# Crystals of two elements: mean nearest-neighbour distance, elastic constant C11, density of states near the Fermi level and elastic constant C12

So what's in the table: 6 crystals of two elements, with mean nearest-neighbour distance, elastic constant C11, density of states near the Fermi level and elastic constant C12 for each, worked out using PBE in GPAW 26.7.0.

```
crystal,structure,mean nearest-neighbour distance (Å),C11 (GPa),DOS within 0.2 eV of the Fermi level (states/eV per atom),C12 (GPa)
BiSe,rock salt,3.078,107.12,0.750,29.94
GePb,zinc blende,2.782,52.81,0.184,28.17
Al3Co,P4/mmm,2.550,211.33,0.452,69.95
YAl2,cubic Laves,2.944,173.19,0.587,33.81
NiSi,P2_13,2.370,214.60,0.345,164.35
NaGe2,CdI2 type,2.727,85.82,0.471,24.80
```

In most cases, a crystal with a higher density of states near the Fermi level also has a larger mean nearest-neighbour distance. It doesn't hold for Al3Co compared with GePb. Its density of states near the Fermi level is higher (0.452 states/eV per atom against 0.184 states/eV per atom), yet its mean nearest-neighbour distance, at 2.550 Å, is smaller than that of GePb, at 2.782 Å. The largest mean nearest-neighbour distance in the table belongs to BiSe, at 3.078 Å, and the smallest to NiSi, at 2.370 Å.